### Single layers, calculated mean nearest-neighbour distance and effective electron mass

Below are the mean nearest-neighbour distance and effective electron mass of 8 single layers. The values come from PBE calculations done in VASP, not from measurement.

| crystal | mean nearest-neighbour distance (Å) | electron mass (mₑ) |
|---|---|---|
| Bi2Sb4Te3Se6 | 2.893 | 0.098 |
| GaIn3Se4 | 2.609 | 0.173 |
| Ge6SnPbSe5S3 | 2.537 | 0.261 |
| SnSb2Te2S2 | 2.894 | 0.279 |
| GeSnSe2 | 2.627 | 0.285 |
| MgCl2 | 2.522 | 0.407 |
| CuCl | 2.388 | 0.518 |
| YBiI6 | 3.056 | 2.608 |

No clear tendency links the effective electron mass to the mean nearest-neighbour distance in this table. The mean nearest-neighbour distance ranges from 2.388 Å for CuCl to 3.056 Å for YBiI6.